### Density and elastic constant C11 of crystals that contain nickel

For 9 crystals that contain nickel, the table gives the density and elastic constant C11 as calculated with r2SCAN+rVV10 in the unnamed plane-wave code.

```
crystal	structure	density (g/cm³)	C11 (GPa)
MnNiO3	R-3	5.826	394
Al3NiPt	P3m1	7.566	259
AlNi	CsCl type	6.103	235
ZrNiF6	Fm-3m	3.454	231
YNiSb	half-Heusler	7.134	212
NiH2O2	P-3m1	4.110	190
Ni2SeS	P-6m2	6.749	181
InNi	CsCl type	9.664	174
NiCl2	R-3m	3.646	108
```

Across the table, the density does not follow the elastic constant C11 in any clear way. AlNi and ZrNiF6 have nearly the same elastic constant C11 (235 GPa and 231 GPa), but their density differs clearly (6.103 g/cm³ against 3.454 g/cm³). MnNiO3 has the highest elastic constant C11 in the table (394 GPa), and NiCl2 has the lowest elastic constant C11 (108 GPa).